### The mean nearest-neighbour distance, density and bulk modulus of crystals that contain palladium

This table collects 7 crystals that contain palladium together with their mean nearest-neighbour distance, density and bulk modulus. The values come from calculations with LDA, run in SIESTA. One column is different from the rest: the mean atomic mass follows from the formula and is not a calculated result. Volumes from LDA tend to be a little smaller than measured ones, which makes the densities a little too high.

| crystal | structure | mean nearest-neighbour distance (Å) | density (g/cm³) | bulk modulus (GPa) | mean atomic mass (u) |
|---|---|---|---|---|---|
| Mg2Pd | antifluorite | 2.680 | 4.344 | 65 | 51.68 |
| MgPd | CsCl type | 2.694 | 7.215 | 115 | 65.36 |
| PdS | NiAs type | 2.487 | 7.474 | 162 | 69.24 |
| Pd2Si | antifluorite | 2.429 | 9.061 | 196 | 80.31 |
| Li2AuPd | Heusler | 2.542 | 10.411 | 99 | 79.32 |
| HfAlPd2 | Heusler | 2.728 | 11.117 | 186 | 104.58 |
| AuPd | P4/mmm | 2.765 | 16.500 | 208 | 151.69 |

Of all the crystals in the table, AuPd has the highest density, 16.500 g/cm³, and Mg2Pd has the lowest, 4.344 g/cm³. As a general tendency, the density is higher where the mean atomic mass is higher. Pd2Si and Li2AuPd go against this. With 80.31 u, Pd2Si has the higher mean atomic mass (for Li2AuPd it is 79.32 u), but the density of Pd2Si, 9.061 g/cm³, is lower than that of Li2AuPd, 10.411 g/cm³. You might expect the crystal with heavier atoms to be denser. For Pd2Si and Li2AuPd it goes the other way, because the atoms of Pd2Si take up more room (14.72 Å³ against 12.65 Å³). Density is simply mean atomic mass divided by volume per atom, so the volume wins here.